## The ionisation energy and minimum direct gap of films with (0001) faces

For 12 films with (0001) faces, the following table gives the ionisation energy and minimum direct gap as calculated with r2SCAN in VASP. The crystal structures had been relaxed beforehand with PBEsol.

| crystal | crystal structure | film | ionisation energy (eV) | minimum direct gap (eV) |
|---|---|---|---|---|
| CO2(0001) | P3_121 | 7.7 Å | 9.7 | 6.212 |
| SiO2(0001) | P3_121 | 12.7 Å | 8.7 | 4.425 |
| Sc2O3(0001) | R-3c | 9.4 Å | 8.5 | 4.712 |
| In2O3(0001) | R-3c | 7.3 Å | 7.0 | 2.159 |
| Al2O3(0001) | – | 13 Å, Al at the surface | 6.9 | 5.694 |
| TiZnO3(0001) | R-3 | 4.6 Å | 6.3 | 3.573 |
| La2O3(0001) | P-3m1 | 18.1 Å | 5.7 | 4.447 |
| Sn(0001) | P6_3/mmc | 7.6 Å, H-capped | 4.7 | 0.426 |
| Al3InO6(0001) | – | 9 Å, In at the surface | 4.7 | 2.518 |
| Bi2O3(0001) | R-3c | 6.9 Å | 4.2 | 2.453 |
| CaMg2Sb2(0001) | P-3m1 | 14.9 Å | 4.0 | 2.261 |
| Ba9Sc2GaN9(0001) | – | 8 Å, Sc at the surface | 2.4 | 0.936 |

The minimum direct gap ranges from 0.426 eV for Sn(0001) up to 6.212 eV for CO2(0001). A higher ionisation energy mostly goes with a larger minimum direct gap here, although the trend is not strict.

SiO2(0001) goes against this: its ionisation energy is higher than that of Al2O3(0001) (8.7 eV against 6.9 eV), yet its minimum direct gap is smaller (4.425 eV against 5.694 eV). If we split the table, the 9 crystals that contain oxygen come to a mean minimum direct gap of 4.021 eV, against 1.208 eV for all others.